A comparison of band gaps in crystals that contain tin

Listed below are the band gaps of 13 crystals that contain tin, as obtained from calculations at the r2SCAN+D3(BJ) level with GPAW 26.7.0. All structures were first relaxed using r2SCAN, and the present calculations were performed on these relaxed structures. The mean atomic mass requires no calculation of the kind reported here, since it is fixed by the chemical formula.

| crystal | band gap (eV) | mean atomic mass (u) |
|---|---|---|
| Ge2SnPb (Cm) | 0.00 | 118 |
| CdCu2SnTe4 (I-42m) | 0.16 | 109 |
| GeSn (NiAs type) | 0.00 | 96 |
| GeSn (wurtzite) | 0.00 | 96 |
| Cu2HgSnSe4 (I-42m) | 0.00 | 95 |
| InCu3Ag2Sn2 (Pm) | 0.00 | 95 |
| Si2GeSn5 (Cm) | 0.00 | 90 |
| In2CdSnAs3P (Cm) | 0.21 | 90 |
| SiSn (P-6m2) | 0.38 | 73 |
| GeSnSeS3 (Ima2) | 0.36 | 61 |
| GeSnO4 (P2_1/c) | 1.83 | 43 |
| Ge5SnN8 (Pm) | 2.06 | 42 |
| SiGe2SnO8 (P-1) | 2.62 | 35 |

An inverse relation between band gap and mean atomic mass is apparent. Crystals whose band gap is larger generally have a lower mean atomic mass, though not in every case. One departure from the trend concerns CdCu2SnTe4 and Cu2HgSnSe4. With 0.16 eV against 0.00 eV, CdCu2SnTe4 has the larger band gap, but its mean atomic mass (109 u) is higher than that of Cu2HgSnSe4 (95 u).